## Shear modulus and density for a set of crystals of two elements: calculated values

Calculations with PBE+D4 in CP2K were carried out for 13 crystals of two elements. The table gives the resulting shear modulus and density.

| crystal | shear modulus (GPa) | density (g/cm³) |
|---|---|---|
| BaSr (CsCl type) | 4.1 | 3.1 |
| CuCl (wurtzite) | 10.0 | 4.3 |
| MgCl2 (CdI2 type) | 14.7 | 2.4 |
| InBi (Pmmn) | 18.5 | 9.1 |
| Li2Te (antifluorite) | 19.6 | 3.5 |
| Cu2S (antifluorite) | 19.6 | 6.3 |
| CdSe (rock salt) | 32.2 | 6.9 |
| GaP (rock salt) | 38.3 | 5.0 |
| InP (rock salt) | 41.5 | 5.9 |
| LaAs (rock salt) | 44.0 | 6.1 |
| LaN (rock salt) | 74.0 | 6.9 |
| SiC (R-3m) | 170.8 | 3.1 |
| SiC (wurtzite) | 194.6 | 3.2 |

No clear relation between the shear modulus and the density can be seen in this table. No crystal in the table exceeds the shear modulus of SiC (wurtzite), which is 194.6 GPa, and none falls below that of BaSr, which is 4.1 GPa.